**Band gap and formation energy computed for a set of crystals that contain oxygen**

Listed below are 16 crystals that contain oxygen with their band gap and formation energy, all calculated with optB88-vdW using SIESTA.

```
crystal     structure  band gap (eV)  formation energy (eV/atom)
IrMoO5           Pmma            0.0                     -1.5788
IrO2         fluorite            0.0                     -0.8016
NbMoO5           I4mm            0.0                     -2.3566
CaZnCu4O6        Pmm2            0.0                     -1.3069
Ga2CO            P3m1            0.0                     -0.5596
BaSn2PbO6        Amm2            0.2                     -2.0708
BaSr2Sn3O9     P4/mmm            0.3                     -2.5193
ZnGeSnO4         Imma            0.5                     -1.5247
Ta2O5          I4/mmm            1.6                     -2.9573
Sb2O3            Pccn            1.9                     -1.4307
K2SrTa2O7      I4/mmm            2.0                     -3.1622
ZrO2         P4_2/nmc            3.9                     -3.7986
Zr2TiO6          C222            4.1                     -3.3326
HfO2         P4_2/nmc            4.6                     -3.8523
LiAlO2       P4_12_12            4.6                     -2.9915
Na2WO4         spinel            4.9                     -2.4702
```

With a formation energy of -2.9573 eV/atom, Ta2O5 is close to LiAlO2 at -2.9915 eV/atom. The band gap of Ta2O5, 1.6 eV, differs clearly from the 4.6 eV of LiAlO2. The band gap tends to fall as the formation energy rises across the table. An exception appears when Sb2O3 is compared with NbMoO5. With a formation energy of -1.4307 eV/atom against -2.3566 eV/atom, Sb2O3 has the higher formation energy, while its band gap (1.9 eV) is larger than that of NbMoO5 (0.0 eV). Na2WO4 and K2SrTa2O7 also depart from the tendency. Although Na2WO4 has the higher formation energy of the two (-2.4702 eV/atom against -3.1622 eV/atom), its band gap of 4.9 eV is larger than the 2.0 eV found for K2SrTa2O7. For the 3 crystals that contain tin, the mean band gap is 0.3 eV, against 2.1 eV for the rest.